The following table summarises the volume per atom and longitudinal speed of sound obtained so far for 9 crystals of 5 elements. Every value comes from a calculation with MACE-MPA-0+D3(BJ), run in MACE 0.3.16.

```
crystal,volume per atom (Å³),longitudinal speed of sound (km/s)
HfSiGeSnO8 (Pm),10.5,7.3
Hf4Ti2SiGeO16 (P-4m2),11.8,6.6
ScAlGaInO6 (Cm),11.8,6.0
Ba2SrSi6N2O12 (P3),13.6,5.8
MgSc3HfIn3O12 (C2),14.5,5.3
Rb2CdSeSO6 (R-3m),17.0,4.1
Zn2Ag4Si2S7O (P1),19.4,4.0
Al3Ga3Sb2As3P (P31m),24.1,5.2
In3Sb3Te5SeS3 (Cm),27.8,2.8
```

On the whole, crystals with a larger volume per atom tend to have a lower longitudinal speed of sound, although the trend is not without exceptions. Against this trend, Al3Ga3Sb2As3P combines a larger volume per atom than Rb2CdSeSO6 (24.1 Å³ versus 17.0 Å³) with a longitudinal speed of sound that is higher (5.2 km/s versus 4.1 km/s). The longitudinal speed of sound ranges from 2.8 km/s for In3Sb3Te5SeS3 up to 7.3 km/s for HfSiGeSnO8. The 3 crystals that contain sulfur have a mean longitudinal speed of sound of 3.6 km/s, against 6.0 km/s for the remaining ones.